Outward shift of the neighbours, maximum shift of a host atom and defect formation energy of ruthenium vacancies in crystals that contain ruthenium

Calculated values of outward shift of the neighbours, maximum shift of a host atom and defect formation energy for 18 ruthenium vacancies in crystals that contain ruthenium follow. All runs used PET-OMat-S in UPET.

```
crystal	crystal structure	defect	mean outward shift of neighbours (Å)	max. shift of a host atom (Å)	defect formation energy (eV)
ZrRuO4	Cmmm	Ru vacancy, cell of 23 atoms	0.221	0.325	3.789
ScRuB	P-62m	Ru vacancy, cell of 26 atoms	0.016	0.292	2.145
Nb7Ru	I4/mmm	Ru vacancy, cell of 31 atoms	0.005	0.019	2.911
TiAlRu2	P4/mmm	Ru vacancy, cell of 31 atoms	-0.004	0.035	2.248
RuMo	WC type	Ru vacancy, +1.2% biaxial strain in the (0001) plane, cell of 35 atoms	-0.005	0.050	2.726
In2Ru	Fddd	Ru vacancy, cell of 23 atoms	-0.006	0.077	0.788
HgRu2Si	P4/mmm	Ru vacancy, cell of 31 atoms	-0.008	0.294	0.455
LiIn2Ru	Heusler	Ru vacancy, cell of 31 atoms	-0.019	0.064	-0.306
Pt2Ru	Immm	Ru vacancy, cell of 26 atoms	-0.021	0.077	0.903
ZnRuB4	Pmm2	Ru vacancy, cell of 23 atoms	-0.022	0.248	2.924
Al2Ru	I4/mmm	Ru vacancy, cell of 26 atoms	-0.026	0.074	3.001
PtRu5	P-6m2	Ru vacancy (site 1 of 3), +1.5% biaxial strain in the (0001) plane, cell of 23 atoms	-0.028	0.071	2.233
NbAlRu2	P4/mmm	Ru vacancy, cell of 31 atoms	-0.035	0.082	2.346
Ru4Si3Ge	R3	Ru vacancy (next to 1 Ge, 6 Ru and 6 Si), cell of 31 atoms	-0.058	0.196	1.327
RuSb2	Pnnm	Ru vacancy, cell of 23 atoms	-0.068	0.131	1.175
Ru3OsB8	Amm2	Ru vacancy (site 2 of 2), cell of 35 atoms	-0.085	0.116	3.744
NiRuSi2	Pmn2_1	Ru vacancy, cell of 31 atoms	-0.123	0.179	2.354
ZrNiRuSi2	I-4m2	Ru vacancy, cell of 24 atoms	-0.245	0.245	1.199
```

- The largest outward shift of the neighbours belongs to the Ru vacancy in ZrRuO4, the smallest to the Ru vacancy in ZrNiRuSi2.
- The outward shift of the neighbours does not follow the maximum shift of a host atom in any clear way here.
- For the Ru vacancy in ZnRuB4 and the Ru vacancy in ZrNiRuSi2, the maximum shift of a host atom is close (0.248 Å, 0.245 Å), while the outward shift of the neighbours is not (−0.022 Å, −0.245 Å).
- The 4 crystals that contain silicon have a mean outward shift of the neighbours of −0.108 Å, the others one of −0.006 Å.

Only neutral defects are considered, and atoms are exchanged with the pure elements in computing their energies.